**Ionisation energy and band gap of films with (0001) faces**

Below are ionisation energy and band gap of 10 films with (0001) faces. We calculated them with GPAW 26.7.0 at the r2SCAN level.

<table>
<tr><th>crystal</th><th>crystal structure</th><th>film</th><th>ionisation energy (eV)</th><th>band gap (eV)</th></tr>
<tr><td>SnO2(0001)</td><td>P3_221</td><td>6.3 Å</td><td>8.04</td><td>1.903</td></tr>
<tr><td>In2O3(0001)</td><td>R-3c</td><td>9.7 Å</td><td>6.54</td><td>1.918</td></tr>
<tr><td>Ge(0001)</td><td>P6_3/mmc</td><td>6.7 Å, H-capped</td><td>4.73</td><td>1.048</td></tr>
<tr><td>MgSiO3(0001)</td><td>R-3</td><td>9.1 Å</td><td>5.20</td><td>4.551</td></tr>
<tr><td>Na3Bi(0001)</td><td>P6_3/mmc</td><td>14.4 Å</td><td>2.85</td><td>0.471</td></tr>
<tr><td>BeF2(0001)</td><td>P3_121</td><td>5.3 Å</td><td>10.04</td><td>8.094</td></tr>
<tr><td>Lu2S3(0001)</td><td>R-3c</td><td>12.0 Å</td><td>7.52</td><td>2.691</td></tr>
<tr><td>GeO2(0001)</td><td>P3_221</td><td>5.7 Å</td><td>8.47</td><td>2.726</td></tr>
<tr><td>Te(0001)</td><td>P3_121</td><td>6.0 Å</td><td>5.85</td><td>0.326</td></tr>
<tr><td>SiGe(0001)</td><td>P-6m2</td><td>6.5 Å, H-capped</td><td>4.74</td><td>1.287</td></tr>
</table>

On the whole, the band gap is larger in crystals whose ionisation energy is higher. SnO2(0001) and MgSiO3(0001) go against this tendency. SnO2(0001) has the higher ionisation energy (8.04 eV against 5.20 eV), but its band gap is smaller (1.903 eV against 4.551 eV). The highest ionisation energy in the table belongs to BeF2(0001), at 10.04 eV. The lowest belongs to Na3Bi(0001), at 2.85 eV.